# Crystals of space group C2/m compared by effective electron mass and minimum direct gap

None of the values in this table are measured. The effective electron mass and minimum direct gap of these 6 crystals of space group C2/m come from PBE+D3(BJ) calculations carried out in VASP. The crystal structures were relaxed beforehand with a different method, PBE. Unlike the other columns, the mean atomic mass needs no calculation, since the formula alone fixes it.

| crystal | mean atomic mass (u) | electron mass (mₑ) | minimum direct gap (eV) |
|---|---|---|---|
| AlInO3 | 37.96 | 0.285 | 2.4 |
| KCu7O4 | 45.66 | 1.119 | 0.8 |
| NaCu7O4 | 44.32 | 1.451 | 0.8 |
| ZnSnO3 | 46.42 | 0.160 | 0.7 |
| InCu7O4 | 51.97 | 0.231 | 0.7 |
| Cu7AuO4 | 58.82 | 1.401 | 0.3 |

The largest minimum direct gap in the table belongs to AlInO3, at 2.4 eV, and the smallest to Cu7AuO4, at 0.3 eV. In most cases, going to a crystal with a higher mean atomic mass brings a smaller minimum direct gap.